# Overview of films with (11-20) faces that contain nitrogen with calculated surface energy and mean nearest-neighbour distance

Below are 8 films with (11-20) faces that contain nitrogen, each with its surface energy and mean nearest-neighbour distance as calculated with PET-OMat-S in UPET 0.3.1.

```
crystal        crystal structure   film  surface energy (J/m²)  mean nearest-neighbour distance (Å)
GaBN2(11-20)                 R3m  5.8 Å                  0.125                               1.5675
B3PN2(11-20)                P3m1  8.3 Å                  0.416                               1.5951
ZnSiN2(11-20)                R3m  7.6 Å                  1.075                               1.7725
MgGeN2(11-20)               P3m1  8.1 Å                  1.098                               1.8718
AlBPN(11-20)                P3m1  4.8 Å                  1.319                               1.6908
ScInN2(11-20)               R-3m  8.2 Å                  1.925                               2.1857
ZrTiN2(11-20)              P-6m2  9.2 Å                  2.060                               2.0961
TaMoN2(11-20)           P6_3/mmc  4.4 Å                  2.381                               2.0906
```

Of all entries, TaMoN2(11-20) reaches the highest surface energy (2.381 J/m²), while GaBN2(11-20) shows the lowest (0.125 J/m²). Crystals with a larger mean nearest-neighbour distance mostly have a higher surface energy as well.

ScInN2(11-20) departs from this tendency: its mean nearest-neighbour distance is larger than that of TaMoN2(11-20) (2.1857 Å against 2.0906 Å), yet its surface energy is lower (1.925 J/m² against 2.381 J/m²). Averaged over the 3 crystals that contain boron, the surface energy is 0.620 J/m², compared with 1.708 J/m² for the rest.